The following table gathers calculated formation energy and bulk modulus for 6 crystals that contain carbon. The calculations were performed in VASP 6.6.1 at the r2SCAN level. The mean atomic mass depends only on the formula and is therefore not a calculated quantity.

| crystal | structure | mean atomic mass (u) | formation energy (eV/atom) | bulk modulus (GPa) |
|---|---|---|---|---|
| Si5Sn2C | P-42m | 48.7 | 0.398 | 88.48 |
| TiNb2SiC4 | P3m1 | 38.7 | −0.145 | 193.06 |
| GeSiC2 | P-4m2 | 31.2 | −0.018 | 211.93 |
| HfTiC2 | P4/mmm | 62.6 | −1.043 | 252.20 |
| ZrTaC2 | P-3m1 | 74.0 | −0.904 | 283.02 |
| Mo3PC2 | R32 | 57.1 | −0.169 | 295.03 |

No crystal in the table exceeds Si5Sn2C in formation energy (0.398 eV/atom), and none falls below HfTiC2 (−1.043 eV/atom). On the whole, crystals with a higher mean atomic mass have a lower formation energy, though the tendency is not without exceptions.

The tendency does not hold for Si5Sn2C and TiNb2SiC4. Although the mean atomic mass of Si5Sn2C is higher (48.7 u as against 38.7 u), its formation energy of 0.398 eV/atom is higher than the −0.145 eV/atom of TiNb2SiC4. For the other crystals the mean formation energy is −0.705 eV/atom, while for the 3 that contain silicon it is 0.078 eV/atom.